The table below gives the calculated Debye temperature, elastic constant C44 and elastic constant C12 of 15 crystals of space group Fm-3m, obtained with PET-MAD-S 1.6 in UPET. The mean atomic mass follows from the formula alone and needs no calculation.

| crystal | mean atomic mass (u) | elastic Debye temperature (K) | C44 (GPa) | C12 (GPa) |
|---|---|---|---|---|
| Cs2SeBrF6 | 53.9 | 116.9 | 2 | 11 |
| Cs2SnPbCl6 | 80.4 | 162.1 | 5 | 10 |
| K6CdCl8 | 42.0 | 223.1 | 7 | 7 |
| K2SnI6 | 106.5 | 102.9 | 8 | 10 |
| Cs2NaSbCl6 | 62.3 | 198.8 | 9 | 10 |
| K2PtCl6 | 54.0 | 175.9 | 10 | 11 |
| Rb2KScH6 | 26.1 | 330.3 | 13 | 5 |
| Au7Sn | 187.2 | 118.2 | 15 | 103 |
| Ca3Al | 36.8 | 284.5 | 25 | 25 |
| Cs2CdPbH6 | 59.1 | 235.3 | 27 | 22 |
| Nb3W | 115.6 | 210.6 | 30 | 121 |
| Ba2ZnWS6 | 71.6 | 279.4 | 33 | 58 |
| BaSrGe6 | 82.6 | 260.8 | 34 | 34 |
| Ba2TaBiO6 | 76.1 | 367.6 | 42 | 60 |
| AlPt7 | 174.1 | 250.9 | 80 | 192 |

The Debye temperature ranges from 102.9 K for K2SnI6 to 367.6 K for Ba2TaBiO6. Crystals with a higher elastic constant C44 tend to have a higher Debye temperature as well. Not every pair fits. Au7Sn has an elastic constant C44 of 15 GPa and K6CdCl8 one of 7 GPa, yet the Debye temperature of Au7Sn (118.2 K) is lower than that of K6CdCl8 (223.1 K). Nb3W and Rb2KScH6 go against the tendency too. Although the elastic constant C44 of Nb3W (30 GPa) is higher than that of Rb2KScH6 (13 GPa), the Debye temperature of Nb3W (210.6 K) is lower than that of Rb2KScH6 (330.3 K).